## Crystals that contain sulfur compared by effective hole mass and band gap

Calculations with RPBE in GPAW 26.7.0 gave the effective hole mass and band gap of the 7 crystals that contain sulfur in this table. Structures: relaxed with PBEsol before the calculations reported here.

| crystal | structure | hole mass (mₑ) | band gap (eV) |
|---|---|---|---|
| NbAgSO2 | Ima2 | 0.78 | 1.134 |
| CdS | zinc blende | 0.33 | 1.331 |
| FeSeS | P2/m | 0.72 | 0.502 |
| Au3AsS3 | R3c | 0.92 | 1.555 |
| Au6SbAsS6 | R3 | 0.70 | 1.287 |
| Cs2Pt3Se2S2 | Fmm2 | 1.08 | 1.473 |
| MgS | rock salt | 0.53 | 2.965 |

The largest band gap belongs to MgS, at 2.965 eV, and the smallest band gap to FeSeS, at 0.502 eV. Sorting by band gap does not sort the crystals by effective hole mass in any clear way. Calculated with RPBE, a band gap is usually smaller than the measured one.